Calculated electron affinity, ionisation energy, mean nearest-neighbour distance and band gap of films that contain cadmium

Using Quantum ESPRESSO with PBE, we calculated the electron affinity, ionisation energy, mean nearest-neighbour distance and band gap of 13 films that contain cadmium. The results are tabulated here.

```
crystal	crystal structure	film	electron affinity (eV)	ionisation energy (eV)	mean nearest-neighbour distance (Å)	band gap (eV)
CdF2(111)	–	10 Å, F at the surface	5.20	8.282	2.3749	3.08
CaCdF4(101)	P4/mmm	12.7 Å	3.88	7.995	2.3604	4.12
CdS(110)	zinc blende	6.3 Å	4.17	5.899	2.5101	1.72
ZnCdSe2(11-20)	P3m1	6.3 Å	3.97	5.848	2.4868	1.88
ZnCd2Se2S(010)	Cm	8.4 Å	4.25	5.820	2.4381	1.57
Cd3Se2S(100)	I-4m2	6.5 Å	4.21	5.700	2.5785	1.49
ZnCdO2(010)	Cm	5.1 Å	4.64	5.669	1.9787	1.03
Mg2ZnCdO4(11-20)	P3m1	5.0 Å	3.86	5.617	1.9580	1.76
Cd2TeSe(11-20)	P3m1	6.8 Å	3.94	5.602	2.6835	1.66
Cd4Te3Se(010)	Cm	11.5 Å	4.13	5.416	2.7490	1.29
CdTe(110)	zinc blende	9.3 Å	3.95	5.309	2.8185	1.36
Cd4HgTe5(100)	Imm2	9.4 Å	4.07	5.232	2.8186	1.16
CdSb(001)	Pbca	13.1 Å	3.99	4.433	2.8280	0.44
```

Where the ionisation energy is higher, the band gap is usually larger too. Compared with Mg2ZnCdO4(11-20), ZnCd2Se2S(010) has a higher ionisation energy (5.820 eV versus 5.617 eV) and yet a smaller band gap (1.57 eV versus 1.76 eV). Likewise, ZnCdO2(010) shows a higher ionisation energy than CdTe(110) (5.669 eV versus 5.309 eV), while its band gap (1.03 eV) is smaller than that of CdTe(110) (1.36 eV). Ionisation energies range from 4.433 eV for CdSb(001) to 8.282 eV for CdF2(111).